Calculated density and volume per atom of crystals of space group P-4m2

The table below lists the density and volume per atom of 11 crystals of space group P-4m2, as calculated with PBEsol in the unnamed plane-wave code.

```
crystal  density (g/cm³)  volume per atom (Å³)
CdGeAs2              5.5                 25.13
GaInAs2              5.5                 25.35
SiGe2Sn              4.9                 24.68
GaSbAs2              5.2                 27.32
ZnSn2N2              6.4                 17.20
Ta2H                15.9                 12.66
ZnSnN2               6.6                 13.44
AgI2                 5.9                 34.02
Si2GeSn              4.3                 24.03
GaInP2               4.5                 22.64
GaAlN2               4.7                 10.92
```

Sorting the table by density does not bring the volume per atom into any recognisable order. In this workflow the density is obtained as the mean atomic mass over the volume per atom. When the mass is given in u and the volume in Å³, a factor of 1.6605 converts the result to g/cm³. The largest volume per atom in this set belongs to AgI2 (34.02 Å³), and the smallest volume per atom belongs to GaAlN2 (10.92 Å³).